Crystals of space group P-43m compared by elastic constant C11 and volume per atom

These 10 crystals of space group P-43m are listed with their elastic constant C11 and volume per atom, which we calculated with LDA in CP2K.

```
crystal	C11 (GPa)	volume per atom (Å³)
Ge3Sn5	85	28.7
Ge7C	150	18.9
In4SbP3	88	27.0
Ge7Sn	115	23.2
In3BN4	259	12.2
AlIn3N4	210	13.8
Ga4P3N	163	17.3
Si3Sn5	97	27.5
Cs4TiSe4	34	37.6
Al4As3P	118	21.7
```

On the whole, the crystals with a higher elastic constant C11 are the ones with a smaller volume per atom. Compare Si3Sn5 and In4SbP3. The elastic constant C11 of Si3Sn5 is higher (97 GPa against 88 GPa), but its volume per atom is larger (27.5 Å³ against 27.0 Å³). The volume per atom spans from In3BN4, at 12.2 Å³, to Cs4TiSe4, at 37.6 Å³.